The values of volume per atom, bulk modulus and estimated Vickers hardness in this table are calculated, not measured. They come from PET-MAD-S 1.6 runs in UPET for 9 crystals of space group P-43m that contain phosphorus.

| crystal | volume per atom (Å³) | bulk modulus (GPa) | estimated Vickers hardness (GPa) |
|---|---|---|---|
| In4SbP3 | 27.83 | 59 | 4.0 |
| Ga4Sb3P | 26.53 | 54 | 4.9 |
| In4P3N | 22.78 | 78 | 4.5 |
| Ga4AsP3 | 20.85 | 73 | 7.1 |
| Al3GaP4 | 20.46 | 80 | 7.2 |
| Ga3BP4 | 17.77 | 95 | 10.0 |
| Al4P3N | 17.45 | 104 | 9.4 |
| InB3P4 | 14.89 | 130 | 11.5 |
| GaB3P4 | 13.60 | 141 | 16.9 |

In4SbP3 has the largest volume per atom in the table, at 27.83 Å³. GaB3P4 has the smallest, at 13.60 Å³. Sorting by volume per atom roughly sorts by estimated Vickers hardness in the opposite direction. The match is not exact. Ga4Sb3P has a larger volume per atom than In4P3N, at 26.53 Å³ against 22.78 Å³. Yet its estimated Vickers hardness is higher, at 4.9 GPa against 4.5 GPa. The mean volume per atom is 15.42 Å³ for the 3 crystals that contain boron. It is 22.65 Å³ for the remaining ones.